Below are the longitudinal speed of sound, estimated Vickers hardness, volume per atom and Debye temperature of 7 crystals that contain arsenic. All values come from calculations with SevenNet-0 in SevenNet.

| crystal | longitudinal speed of sound (km/s) | estimated Vickers hardness (GPa) | volume per atom (Å³) | elastic Debye temperature (K) |
|---|---|---|---|---|
| Ga6SbAsP4 (Cm) | 4.77 | 4.20 | 22.4 | 291.7 |
| AlGa2As3 (C222_1) | 4.66 | 4.34 | 23.7 | 290.2 |
| Al3GaSbAs2P (Pm) | 5.09 | 4.14 | 24.1 | 305.7 |
| Al2In3BAs6 (Cm) | 4.23 | 3.42 | 24.4 | 248.2 |
| AlGa3SbAs3 (Pm) | 4.16 | 3.45 | 25.1 | 247.7 |
| Al3In3SbAs3P2 (P31m) | 4.49 | 3.42 | 26.3 | 254.8 |
| In6SbAsP4 (C222) | 3.89 | 3.01 | 28.5 | 220.0 |

- Of all entries, Al3GaSbAs2P shows the highest longitudinal speed of sound and In6SbAsP4 the lowest, with 5.09 km/s and 3.89 km/s respectively.
- If the table is ordered by longitudinal speed of sound, it is also ordered by Debye temperature.
- On average, the longitudinal speed of sound is 4.20 km/s for the 3 crystals that contain indium and 4.67 km/s for the rest.